Band gaps across crystals that contain magnesium

The table lists the band gaps of 13 crystals that contain magnesium, which we calculate with HSE06@PBE in GPAW. The structures come from a prior relaxation with r2SCAN. The calculations do not produce the mean atomic mass, which follows from the chemical formula. The results do not reveal which of these crystals can be produced. Several of them remain purely theoretical.

```
crystal            band gap (eV)  mean atomic mass (u)
MgAlGaO4 (Imma)            5.784                  26.4
Mg2Si2GeO8 (C2/m)          5.322                  23.5
MgZnGa4O8 (F-43m)          4.636                  35.5
MgAl2SnO6 (R32)            3.299                  29.3
MgAl2N2F2 (F-43m)          2.371                  20.6
Mg3Zn2CdTe6 (Cm)           2.338                  90.1
MgBeHgS3 (P3m1)            2.258                  55.0
MgZn3Cd2O6 (P1)            2.086                  45.1
Mg3Zn3Cd2O8 (Cm)           2.057                  38.9
Mg2Zn3HgS6 (P3m1)          2.013                  53.1
MgZnHgTe3 (Cm)             1.571                 112.2
MgCd6Te6Se (Cm)            1.472                 110.2
MgHg2S3 (P3m1)             1.151                  86.9
```

- With 5.784 eV, MgAlGaO4 tops the table in band gap, and MgHg2S3 comes last with 1.151 eV.
- The data show a broad trend in which the mean atomic mass is lower where the band gap is larger.
- Compared with Mg3Zn3Cd2O8, Mg3Zn2CdTe6 has a larger band gap (2.338 eV against 2.057 eV) but a higher mean atomic mass (90.1 u against 38.9 u), contrary to the trend.
- Separating the 6 crystals that contain oxygen from the rest gives mean values of band gap of 3.864 eV and 1.882 eV, respectively.
- Close agreement in band gap, 2.371 eV for MgAl2N2F2 and 2.338 eV for Mg3Zn2CdTe6, comes with a clear difference in mean atomic mass, 20.6 u and 90.1 u.